# Effective hole mass, effective electron mass and band gap for a set of crystals of four elements

This table lists the effective hole mass, effective electron mass and band gap of 6 crystals of four elements, which I calculated with TPSS in VASP 6.6.1. All structures come from an earlier relaxation with LDA, and I used them as they were. The mean atomic mass follows from the chemical formula alone, so it is not a computed result.

```
crystal      structure  hole mass (mₑ)  mean atomic mass (u)  electron mass (mₑ)  band gap (eV)
Li2MoSnO6          R-3             1.8                    32                1.11          2.562
AlGa2InO6           R3             2.5                    38                0.26          3.056
In2SiGeO7           Cm             1.9                    40                0.31          2.910
AlGaIn2O6           R3             1.8                    42                0.24          2.532
Sr2TiSnO6         P4mm             1.1                    44                2.95          3.275
Mg3Cd4HgSe8         Pm             0.3                    85                0.12          1.117
```

In this table AlGa2InO6 reaches the largest effective hole mass, 2.5 mₑ, while Mg3Cd4HgSe8 has the smallest effective hole mass, 0.3 mₑ. On the whole, a higher mean atomic mass goes with a smaller effective hole mass in this table. Compare In2SiGeO7 with Li2MoSnO6. With 40 u against 32 u, In2SiGeO7 has a higher mean atomic mass, yet its effective hole mass of 1.9 mₑ is larger than the 1.8 mₑ of Li2MoSnO6.